Films with (100) faces: surface energy, net spin moment per atom, mean nearest-neighbour distance and density of states near the Fermi level

Below are the surface energy, net spin moment per atom, mean nearest-neighbour distance and density of states near the Fermi level of 6 films with (100) faces, as calculated using PBEsol in VASP.

```
crystal         crystal structure    film  surface energy (J/m²)  net moment per atom (μB)  mean nearest-neighbour distance (Å)  DOS within 0.2 eV of the Fermi level (states/eV per atom)
TaVO4(100)                   Cmmm   9.8 Å                   1.16                      0.29                                 1.92                                                        0.4
MoO2(100)                  rutile  11.5 Å                   1.43                      0.00                                 1.93                                                        0.9
Nb2MnCrP2(100)             Pmn2_1   7.0 Å                   2.78                      0.53                                 2.37                                                        0.9
CoCu2(100)                 I4/mmm   6.1 Å                   2.15                      0.55                                 2.39                                                        0.9
Ni3Pd2(100)                  C2/m   3.7 Å                   2.23                      0.62                                 2.47                                                        1.8
Mn2Cu3(100)                  C2/m   3.7 Å                   1.94                      1.71                                 2.48                                                        0.7
```

There is a general tendency for the mean nearest-neighbour distance to be larger where the net spin moment per atom is larger. TaVO4(100) and MoO2(100) are an exception: the net spin moment per atom of TaVO4(100) is larger (0.29 μB against 0.00 μB), but its mean nearest-neighbour distance of 1.92 Å is smaller than that of MoO2(100) (1.93 Å). The mean nearest-neighbour distance ranges from 1.92 Å for TaVO4(100) to 2.48 Å for Mn2Cu3(100).